# Films that contain titanium: work function and density of states near the Fermi level

The work function and density of states near the Fermi level of 13 films that contain titanium were computed at the PBE level with Quantum ESPRESSO 7.5. The table below collects the results.

```
crystal,crystal structure,film,work function (eV),DOS within 0.2 eV of the Fermi level (states/eV per atom)
TiAs(11-20),P6_3/mmc,7.3 Å,4.378,0.8
TiSe(001),Pnma,12.5 Å,3.974,1.2
TiW2(110),C2/m,7.8 Å,3.874,1.1
TiVSi4(001),P2/c,4.1 Å,3.864,0.7
Ti2Cd(110),I4/mmm,6.1 Å,3.758,1.8
TiS(11-20),WC type,9.8 Å,3.637,0.8
TiNb(100),Cmmm,6.5 Å,3.454,1.5
HfTi2Si3(010),–,"13 Å, Hf at the surface",3.391,0.6
TiAl(11-20),WC type,8.6 Å,3.373,0.9
Ti2AlN(11-20),P6_3/mmc,6.0 Å,3.330,0.7
Ti3CN2(001),Immm,4.5 Å,3.182,0.3
TiNbN2(001),I4_1/amd,8.7 Å,2.920,0.5
ZrTi4N5(001),I4/m,4.3 Å,2.543,0.5
```

As a tendency, the density of states near the Fermi level was higher for crystals with a larger work function. Against this tendency, the density of states near the Fermi level of TiAs(11-20) (0.8 states/eV per atom) was lower than that of TiNb(100) (1.5 states/eV per atom), even though its work function was larger (4.378 eV against 3.454 eV). Another exception was found for TiVSi4(001) and TiAl(11-20). The work function of TiVSi4(001), 3.864 eV, was larger than that of TiAl(11-20), 3.373 eV, but the density of states near the Fermi level of TiVSi4(001), 0.7 states/eV per atom, was lower than that of TiAl(11-20), 0.9 states/eV per atom. The mean density of states near the Fermi level was 0.5 states/eV per atom for the 4 crystals that contain nitrogen, and 1.0 states/eV per atom for the rest. The work function of TiNb(100) (3.454 eV) was close to that of HfTi2Si3(010) (3.391 eV). Their density of states near the Fermi level, however, was clearly different, at 1.5 states/eV per atom and 0.6 states/eV per atom.